Here we collect calculated values of the degree of spin polarisation near the Fermi level, density, net spin moment per atom and density of states near the Fermi level for 6 crystals that contain phosphorus. Every value comes from rev-vdW-DF2 calculations run in VASP 6.6.1.

| crystal | degree of spin polarisation (%) | density (g/cm³) | net moment per atom (μB) | DOS within 0.2 eV of the Fermi level (states/eV per atom) |
|---|---|---|---|---|
| VCuP2S6 (C2) | 98 | 3.244 | 0.2 | 0.495 |
| VMoP2F2 (P-6m2) | 36 | 4.848 | 0.1 | 0.749 |
| Mn2BiP2 (P6_3/mmc) | 47 | 7.470 | 0.9 | 0.762 |
| InFePI (P4mm) | 20 | 5.482 | 0.4 | 0.840 |
| Fe2PCl (P4mm) | 24 | 4.416 | 1.1 | 0.672 |
| FePC (R-3m) | 29 | 4.488 | 0.4 | 0.488 |

The highest density in the table belongs to Mn2BiP2, at 7.470 g/cm³, and the lowest to VCuP2S6, at 3.244 g/cm³. There is a tendency, rather than a strict rule, for a higher density of states near the Fermi level to accompany a higher density. One case running against this is VCuP2S6, whose density of states near the Fermi level (0.495 states/eV per atom) exceeds that of FePC (0.488 states/eV per atom) while its density (3.244 g/cm³) is lower than that of FePC (4.488 g/cm³). Compare VMoP2F2 and Mn2BiP2: their densities of states near the Fermi level are almost equal, at 0.749 states/eV per atom and 0.762 states/eV per atom, whereas their densities differ markedly, at 4.848 g/cm³ and 7.470 g/cm³.